For this exercise we calculated the mean nearest-neighbour distance and density of 12 crystals of space group I4/mmm with r2SCAN, using VASP 6.6.1, and collected the results in the table. The column with the mean atomic mass comes straight from the formula, not from the calculations.

| crystal | mean nearest-neighbour distance (Å) | density (g/cm³) | mean atomic mass (u) |
|---|---|---|---|
| Y2InN3 | 2.3619 | 6.6 | 55.8 |
| Sn4PbSe5 | 2.9846 | 6.5 | 107.7 |
| InTe | 2.8963 | 6.7 | 121.2 |
| Ba2Sb | 3.5765 | 5.0 | 132.1 |
| La2PdO4 | 2.2339 | 7.2 | 64.0 |
| Ca4ZnO5 | 2.2527 | 3.9 | 30.6 |
| In2Pd | 2.8694 | 9.4 | 112.0 |
| Zr2Pd | 2.9019 | 8.0 | 96.3 |
| Ba2GaFeO4F2 | 2.1588 | 6.4 | 50.2 |
| AlNi2 | 2.4308 | 7.1 | 48.1 |
| HfW2N3 | 2.1306 | 15.0 | 98.0 |
| LaCd4 | 2.9360 | 7.6 | 117.7 |

No crystal in the table exceeds Ba2Sb in mean nearest-neighbour distance (3.5765 Å), and none falls below HfW2N3 (2.1306 Å). Crystals with a higher mean atomic mass mostly have a larger mean nearest-neighbour distance as well, although this is a tendency rather than a strict rule.

A counterexample is found in HfW2N3 and AlNi2: 98.0 u against 48.1 u in mean atomic mass, so HfW2N3 has the higher mean atomic mass, but 2.1306 Å against 2.4308 Å in mean nearest-neighbour distance, so its mean nearest-neighbour distance is smaller. One more exception: the mean atomic mass is higher for InTe (121.2 u) than for Sn4PbSe5 (107.7 u), but the mean nearest-neighbour distance of InTe, 2.8963 Å, is smaller than the 2.9846 Å found for Sn4PbSe5. Compare Zr2Pd and HfW2N3. The mean atomic mass hardly differs (96.3 u against 98.0 u), while the mean nearest-neighbour distance differs clearly (2.9019 Å against 2.1306 Å).